## Crystals that contain tungsten: minimum direct gap and effective hole mass

Here are 10 crystals that contain tungsten. Their minimum direct gap and effective hole mass were calculated with LDA in GPAW. The mean atomic mass needs no calculation, just the formula.

\begin{tabular}{lrrrr}
\hline
crystal & structure & mean atomic mass (u) & minimum direct gap (eV) & hole mass (mₑ) \\
\hline
ZnCdW2O8 & P2 & 56.1 & 2.87 & 1.02 \\
WAs2O7 & P2\_1/c & 44.6 & 2.73 & 2.01 \\
Cs4WSeO6 & P3 & 74.2 & 2.22 & 1.28 \\
Cs4WTeO6 & P3 & 78.3 & 2.15 & 1.27 \\
WMoS4 & Pm & 68.0 & 1.60 & 0.68 \\
WTeS & R3m & 114.5 & 1.44 & 0.83 \\
WMoSe4 & P-6m2 & 99.3 & 1.39 & 0.89 \\
W2Se3S & P3m1 & 106.1 & 1.37 & 0.80 \\
WMoSe3S & Cm & 91.5 & 1.30 & 0.88 \\
W3MoSe6S2 & P3m1 & 98.8 & 0.75 & 1.08 \\
\hline
\end{tabular}

ZnCdW2O8 tops the table in minimum direct gap with 2.87 eV, while W3MoSe6S2 sits at the bottom with 0.75 eV. Crystals with a higher mean atomic mass mostly have a smaller minimum direct gap.

An exception: WTeS has a higher mean atomic mass than WMoSe3S (114.5 u, 91.5 u), and still its minimum direct gap is larger (1.44 eV, 1.30 eV). Averaged over the 4 crystals that contain oxygen, the minimum direct gap is 2.49 eV, against 1.31 eV for the rest.